### Calculated ionisation energy, minimum direct gap and electron affinity for sheets that contain aluminium

Each row is one of 14 sheets that contain aluminium. The columns give the ionisation energy, minimum direct gap and electron affinity. These are calculated values (PBE, GPAW 26.7.0).

\begin{tabular}{lrrr}
\hline
crystal & ionisation energy (eV) & minimum direct gap (eV) & electron affinity (eV) \\
\hline
AlCl3 & 8.0 & 5.5 & 2.47 \\
AlInCdTe4 & 4.5 & 0.3 & 4.31 \\
AlHO2 & 5.8 & 3.7 & 2.25 \\
AlSb & 5.0 & 1.6 & 4.37 \\
Al2Ge2S5 & 5.4 & 1.1 & 5.29 \\
Al3Se2S & 5.9 & 2.0 & 3.93 \\
Al2PBr & 4.9 & 1.6 & 4.46 \\
Al4Se3S & 5.9 & 2.2 & 3.90 \\
AlP & 5.4 & 2.6 & 3.07 \\
Al6Se5S & 5.9 & 2.0 & 3.87 \\
AlBSb2 & 4.8 & 1.0 & 4.23 \\
AlBP2 & 5.3 & 1.8 & 3.59 \\
AlInCdSe4 & 5.0 & 0.4 & 4.56 \\
AlBAs2 & 5.1 & 1.6 & 3.79 \\
\hline
\end{tabular}

The minimum direct gap is largest for AlCl3 (5.5 eV) and smallest for AlInCdTe4 (0.3 eV). Crystals with a larger minimum direct gap tend to have a higher ionisation energy as well. Compare AlP (minimum direct gap 2.6 eV, ionisation energy 5.4 eV) with Al3Se2S (minimum direct gap 2.0 eV, ionisation energy 5.9 eV). AlP has the larger minimum direct gap, yet the lower ionisation energy.